**Computed maximum atomic spin moment and maximum gap near the Fermi level for point defects in crystals that contain oxygen**

The following table holds 12 point defects in crystals that contain oxygen together with their maximum atomic spin moment and maximum gap near the Fermi level, all calculated by me with PBEsol in GPAW 26.7.0. All structures were first relaxed with PBE, and I used them as they were.

| crystal | crystal structure | defect | max. spin moment of an atom (μB) | max. gap near the Fermi level (eV) |
|---|---|---|---|---|
| BiFeO3 | R3c | Si-doped, cell of 30 atoms | 3.7 | 0.33 |
| WMoO6 | P4mm | O interstitial, cell of 33 atoms | 1.1 | 0.31 |
| Zr3HfO8 | Immm | V-doped, cell of 24 atoms | 1.0 | 1.26 |
| MgSiO3 | C2/m | Cu-doped, cell of 30 atoms | 0.6 | 2.46 |
| Si3SnO8 | P2/m | 12.5% N | 0.3 | 1.79 |
| GaInO3 | P6_3/mmc | N-doped, cell of 30 atoms | 0.3 | 1.00 |
| Li8S3O | Pm-3m | As-doped, cell of 48 atoms | 0.2 | 2.10 |
| SnSiO4 | P2 | Sb-doped, cell of 36 atoms | 0.2 | 1.25 |
| SiO2 | C2 | 12.5% Ga | 0.2 | 5.56 |
| Al3InO6 | R3 | Zn-doped, cell of 40 atoms | 0.1 | 2.97 |
| KBe2BO3F2 | R32 | K vacancy, cell of 35 atoms | 0.1 | 6.43 |
| Li16Nb2N8O | R-3 | F interstitial, cell of 28 atoms | 0.1 | 3.26 |

The maximum gap near the Fermi level and the maximum atomic spin moment tend to move in opposite directions: where the maximum gap near the Fermi level is larger, the maximum atomic spin moment is mostly smaller. One counterexample is Cu-doped MgSiO3 compared with Sb-doped SnSiO4. Its maximum gap near the Fermi level is larger (2.46 eV versus 1.25 eV), while its maximum atomic spin moment is larger (0.6 μB versus 0.2 μB). The maximum gap near the Fermi level ranges from 0.31 eV for the O interstitial in WMoO6 up to 6.43 eV for the K vacancy in KBe2BO3F2.